These 11 crystals that contain oxygen are listed with their band gap and effective electron mass, which we calculated with PBEsol+D3 in GPAW. Structure relaxation was done first, with PBEsol, and the values here build on those structures. The mean atomic mass column comes from the formula alone, not from the calculations.

```
crystal	band gap (eV)	mean atomic mass (u)	electron mass (mₑ)
Cs2PbO3 (Cmc2_1)	1.6	86.8	0.450
CsCuH2O2 (C2)	2.4	38.4	0.674
SnSiO4 (P2_12_12)	2.5	35.1	0.270
Si2GeSnO8 (Immm)	2.5	31.3	0.305
Si2GeSnO8 (Cmm2)	2.4	31.3	0.306
RbCuH2O2 (C2)	2.3	30.5	0.777
ZnSiO3 (R32)	3.2	28.3	0.318
Mg4TeO7 (F-43m)	0.7	28.1	0.289
SiGeO4 (P2_12_12)	3.3	27.5	0.334
Mg2GeO4 (P-3m1)	3.5	26.5	0.370
CO2 (P4_12_12)	6.7	14.7	1.208
```

CO2 has the largest effective electron mass in the table, 1.208 mₑ, while SnSiO4 has the smallest, 0.270 mₑ. Plot effective electron mass against band gap for this set and you get a scatter without an obvious trend. For the 5 crystals that contain silicon, the mean effective electron mass comes to 0.307 mₑ. The others average 0.628 mₑ.